Lattice parameter b and lattice parameter a of crystals of space group Pmn2_1 that contain tellurium

The table below lists the lattice parameter b and lattice parameter a of 6 crystals of space group Pmn2_1 that contain tellurium. All values were calculated with SevenNet-0 in SevenNet 0.13.0.

```
crystal     b (Å)  a (Å)
Zn2TeSe      7.31  4.209
In2TeS      11.35  4.249
ZnCd2TeSeS   8.66  4.257
AlCuTe2      8.57  4.334
Mg2TeSe      7.70  4.395
Cd2TeSe      9.07  4.535
```

The lattice parameter a ranges from 4.209 Å for Zn2TeSe up to 4.535 Å for Cd2TeSe. No clear tendency links the lattice parameter a to the lattice parameter b in these results.